**Calculated defect formation energy and maximum shift of a host atom for point defects in crystals that contain carbon**

I calculated the defect formation energy and maximum shift of a host atom of 11 point defects in crystals that contain carbon with MACE-MPA-0, using MACE, and collected the results in the following table.

| crystal | crystal structure | defect | defect formation energy (eV) | max. shift of a host atom (Å) |
|---|---|---|---|---|
| SiPbC2 | P3m1 | Pb vacancy (site 1 of 2), cell of 31 atoms | -5.5 | 2.884 |
| Ta2W2CN | P2/m | Ta interstitial, cell of 25 atoms | 7.0 | 1.765 |
| C | I4_1/amd | O interstitial, −1% biaxial strain in the (001) plane, cell of 33 atoms | 9.4 | 0.455 |
| Na2PdC2 | P-3m1 | Na interstitial, cell of 31 atoms | 0.1 | 0.434 |
| TiC | rock salt | C interstitial, cell of 33 atoms | 5.1 | 0.409 |
| Si5PbC6 | P3m1 | Si-on-C antisite (site 1 of 6), cell of 36 atoms | 3.5 | 0.294 |
| SiC | wurtzite | Si-on-C antisite, cell of 48 atoms | 3.6 | 0.282 |
| GeC | P6_3mc | Ge vacancy (site 2 of 2), cell of 31 atoms | 4.8 | 0.210 |
| VAlC2 | R3m | Al interstitial, cell of 29 atoms | -0.6 | 0.176 |
| Si2CN4 | Aea2 | N-on-C antisite, cell of 28 atoms | 2.1 | 0.087 |
| Hf2Ti3C2N3 | R3m | N vacancy (site 3 of 3), cell of 39 atoms | 3.3 | 0.080 |

At the top end, the maximum shift of a host atom of the Pb vacancy in SiPbC2 was 2.884 Å. At the bottom end was the N vacancy in Hf2Ti3C2N3, with a maximum shift of a host atom of 0.080 Å. No clear relation between defect formation energy and maximum shift of a host atom could be seen in this table. The defect energies were for neutral defects, with atoms exchanged with the pure elements.